# Minimum optical phonon frequency, elastic constant C13, bulk modulus and density across crystals of space group P4mm that contain platinum

Minimum optical phonon frequency, elastic constant C13, bulk modulus and density, calculated with MACE-MPA-0 in MACE, for 9 crystals of space group P4mm that contain platinum. Values are below.

```
crystal      min. optical phonon at Γ (cm⁻¹)  C13 (GPa)  bulk modulus (GPa)  density (g/cm³)
TiAlCoPt                              125.96        156                 185              9.8
FeNi4Pd2Pt                            100.94        166                 199             11.2
Fe2NiPt                                42.27        169                 202             11.8
FeCo2Ni4Pt                            113.14        166                 205             10.7
FeNi9PdPt                              89.29        168                 205             10.3
Ni2PdPt                                94.34        176                 206             13.0
Co2Ni2PdPt3                            55.73        176                 213             14.3
CoNi2Pt                               106.37        180                 220             12.5
Co3NiPtRu5                             61.62        210                 268             12.0
```

Crystals with a higher elastic constant C13 mostly have a higher bulk modulus too. Not without exceptions. Not all pairs follow. For Fe2NiPt, elastic constant C13 is 169 GPa and bulk modulus is 202 GPa. For FeCo2Ni4Pt, elastic constant C13 is 166 GPa and bulk modulus is 205 GPa. So the higher elastic constant C13 comes with the lower bulk modulus here. The bulk modulus of Co3NiPtRu5 is the highest here, 268 GPa. That of TiAlCoPt is the lowest, 185 GPa.